# Films that contain boron: calculated ionisation energy, electron affinity, mean nearest-neighbour distance and band gap

For 12 films that contain boron, the ionisation energy, electron affinity, mean nearest-neighbour distance and band gap were calculated with PBE in the unnamed plane-wave code and are given in the table.

| crystal | crystal structure | film | ionisation energy (eV) | electron affinity (eV) | mean nearest-neighbour distance (Å) | band gap (eV) |
|---|---|---|---|---|---|---|
| InBP2(11-20) | P3m1 | 3.7 Å | 5.25 | 4.35 | 2.0411 | 0.906 |
| BP(110) | zinc blende | 8.0 Å | 5.69 | 5.14 | 1.9293 | 0.548 |
| AlBN2(11-20) | P3m1 | 4.3 Å | 4.87 | 3.32 | 1.6122 | 1.550 |
| BN(11-20) | wurtzite | 5.1 Å | 6.56 | 2.64 | 1.4662 | 3.929 |
| InBPN(11-20) | P3m1 | 10.1 Å | 4.60 | 4.29 | 1.7777 | 0.308 |
| YInB2N4(010) | Cm | 5.8 Å | 4.35 | 3.53 | 1.6275 | 0.813 |
| AlBPN(11-20) | P3m1 | 11.1 Å | 4.98 | 3.47 | 1.7301 | 1.513 |
| BAsO4(100) | I-4 | 4.6 Å | 6.38 | 3.63 | 1.4944 | 2.758 |
| B2Te5(100) | I4/m | 8.0 Å | 4.92 | 4.04 | 2.3469 | 0.882 |
| AlBSb2(11-20) | R3m | 8.1 Å | 4.73 | 4.33 | 2.3755 | 0.401 |
| Al2BN3(100) | Cmc2_1 | 8.9 Å | 4.89 | 2.17 | 1.6905 | 2.726 |
| AlBAs2(11-20) | R3m | 13.0 Å | 4.76 | 4.51 | 2.1698 | 0.242 |

Of all entries, AlBSb2(11-20) has the largest mean nearest-neighbour distance (2.3755 Å) and BN(11-20) the smallest mean nearest-neighbour distance (1.4662 Å). As a tendency, the band gap and the mean nearest-neighbour distance move in opposite directions. An exception appears when B2Te5(100) is compared with InBPN(11-20). With a band gap of 0.882 eV against 0.308 eV, B2Te5(100) has the larger band gap, while its mean nearest-neighbour distance (2.3469 Å) is larger than that of InBPN(11-20) (1.7777 Å).